# Maximum atomic spin moment and gap between filled and empty levels of point defects in crystals that contain silicon

6 point defects in crystals that contain silicon listed. Their maximum atomic spin moment and gap between filled and empty levels were calculated with rSCAN, run in GPAW. Crystal structures: relaxed with PBE first. The values here were calculated on those.

| crystal | crystal structure | defect | max. spin moment of an atom (μB) | gap between filled and empty levels (eV) |
|---|---|---|---|---|
| Si3Ge3N8 | C2 | Si vacancy (site 1 of 2), cell of 27 atoms | 0.281 | 0.5 |
| Si5Ge8Sn3 | Cm | Sn vacancy (site 2 of 3), cell of 31 atoms | 0.011 | 0.0 |
| SiO2 | I-42d | Al-doped, +1% biaxial strain in the (001) plane, cell of 24 atoms | 0.107 | 0.0 |
| SiSnC2 | P6_3mc | 25% Bi | 0.263 | 0.3 |
| Si3Ge4Sn | R3m | Ge vacancy (site 8 of 8), cell of 47 atoms | 0.001 | 0.0 |
| Si3N4 | I-43d | Si vacancy, cell of 27 atoms | 0.267 | 0.4 |

Most crystals here follow one pattern. The larger the maximum atomic spin moment, the larger the gap between filled and empty levels. A few break it.